None of the numbers in this table were measured. They are the maximum atomic spin moment and band gap on the k-point mesh of 12 crystals that contain oxygen, computed with r2SCAN in VASP. Before these calculations, each structure was relaxed with another method, PBE+U. Zero stands for any gap under 0.1 eV. The mean atomic mass was not computed in the calculations but derived from the formula.

```
crystal,structure,max. spin moment of an atom (μB),mean atomic mass (u),gap on the k-point mesh (eV)
MnRh2O4,spinel,4.43,46,1.4
MnCd2WO6,Fm-3m,4.15,56,0.0
Sr2Fe2GeO7,P2_1,3.98,39,2.3
YFe2O4,C2,3.95,38,0.4
BaYFe3O7,Cmm2,3.94,42,2.0
Mn3O4F2,Pnnm,3.83,30,0.0
K3Fe2SbO6,C2/m,3.65,37,0.8
KLi2MnO3,Cmcm,3.54,22,0.8
Na2LiCrO3,P4_2/mnm,2.80,22,0.6
Sr3CrGa2O8,P2_1,2.00,42,0.4
NaVSnO4,Pmc2_1,1.82,37,1.0
LiAlNi2O4,P4/nmm,0.00,27,0.5
```

The maximum atomic spin moment and the mean atomic mass are broadly linked, in that crystals with a larger maximum atomic spin moment mostly show a higher mean atomic mass. The tendency does not hold everywhere. Compared with Sr3CrGa2O8, Mn3O4F2 has a larger maximum atomic spin moment (3.83 μB against 2.00 μB) but a lower mean atomic mass (30 u against 42 u). Of all the crystals in the table, MnRh2O4 has the largest maximum atomic spin moment, at 4.43 μB, and LiAlNi2O4 has the smallest, at 0.00 μB. If we separate the 3 crystals that contain lithium from the rest, the mean maximum atomic spin moment comes to 2.11 μB for that group and 3.53 μB for the others. One limitation applies throughout: calculations like these do not establish that each crystal can be made, and some are purely hypothetical.